# Exercise: comparing change in volume per atom and density of states near the Fermi level across point defects in crystals that contain hafnium

For this exercise, 7 point defects in crystals that contain hafnium were calculated with PBEsol in Quantum ESPRESSO 7.5, and the table gives their change in volume per atom and density of states near the Fermi level.

| crystal | crystal structure | defect | change in volume (%) | DOS within 0.4 eV of the Fermi level (states/eV per atom) |
|---|---|---|---|---|
| HfTiN2 | C2/m | 25% W | -2.107 | 0.4 |
| HfTiNbC3 | P3m1 | 8.33% N | -0.396 | 0.3 |
| HfWN2 | P-6 | 16.7% Mo | -0.105 | 0.2 |
| Zr3Hf2TiN6 | P3m1 | 5.56% O | 0.062 | 0.3 |
| Zr2Hf5NbN8 | Pm | 12.5% O | 0.232 | 0.3 |
| Hf2Ti3N5 | C2/m | 25% Zr | 0.345 | 0.4 |
| HfTiSi2 | Pmn2_1 | 25% Zr | 2.436 | 0.3 |

Of the crystals in the table, HfTiSi2 with 25% Zr has the largest change in volume per atom, 2.436 %, and HfTiN2 with 25% W the smallest, -2.107 %. Comparing the density of states near the Fermi level and the change in volume per atom column, we find no clear trend between them.